## Change in volume per atom, distance to the site's neighbours and substitution energy for a set of chlorine-doped crystals

Values: change in volume per atom, distance to the site's neighbours and substitution energy of 13 chlorine-doped crystals, obtained from PET-OMAD-S calculations run in UPET 0.3.1.

```
crystal	crystal structure	defect	change in volume (%)	mean distance to neighbours (Å)	substitution energy (eV)
CdTe	P3_121	Cl-doped, cell of 24 atoms	-0.6	2.885	-0.49
KMo3Se3	P6_3/m	Cl-doped, cell of 28 atoms	-0.1	2.605	0.25
V5S4	I4/m	Cl-doped, cell of 27 atoms	0.2	2.422	1.62
Pb2SeS	P4/mmm	Cl-doped, +0.75% biaxial strain in the (001) plane, cell of 32 atoms	0.3	3.100	-0.42
Cd2SeS	P4/mmm	Cl-doped, cell of 32 atoms	0.8	2.897	-0.82
ZnS	P6_3mc	Cl-doped, cell of 36 atoms	1.2	2.549	0.86
CdS	zinc blende	Cl-doped, cell of 32 atoms	1.2	2.749	0.00
Cd3HgTe3Se	R3m	Cl-doped, cell of 32 atoms	1.4	3.001	-0.32
Zn5CdS6	P3m1	Cl-doped, cell of 36 atoms	1.5	2.644	0.77
LaRu3B2	P6/mmm	Cl-doped, cell of 36 atoms	1.7	2.277	1.73
Cd4Te3S	Pmm2	Cl-doped, cell of 32 atoms	1.9	2.907	-0.04
Ta3NbC4	Cmmm	Cl-doped, cell of 32 atoms	3.1	2.498	2.31
Ti4C3N	Pm-3m	Cl-doped, cell of 32 atoms	3.4	2.340	0.75
```

Where the distance to the site's neighbours is larger, the substitution energy tends to be lower. Cl-doped Pb2SeS goes against this: its distance to the site's neighbours is larger than that of Cl-doped Cd2SeS (3.100 Å against 2.897 Å), yet its substitution energy is higher (-0.42 eV against -0.82 eV). Cl-doped ZnS and Cl-doped Ti4C3N likewise run against the trend, since the distance to the site's neighbours of Cl-doped ZnS is larger, 2.549 Å compared with 2.340 Å, while its substitution energy is higher, 0.86 eV compared with 0.75 eV. Mean distance to the site's neighbours: 2.931 Å for the 3 crystals that contain tellurium, 2.608 Å for the rest. At the extremes of distance to the site's neighbours stand Cl-doped Pb2SeS with 3.100 Å and Cl-doped LaRu3B2 with 2.277 Å.

The defects are neutral, and their energies are for atoms exchanged with the pure elements.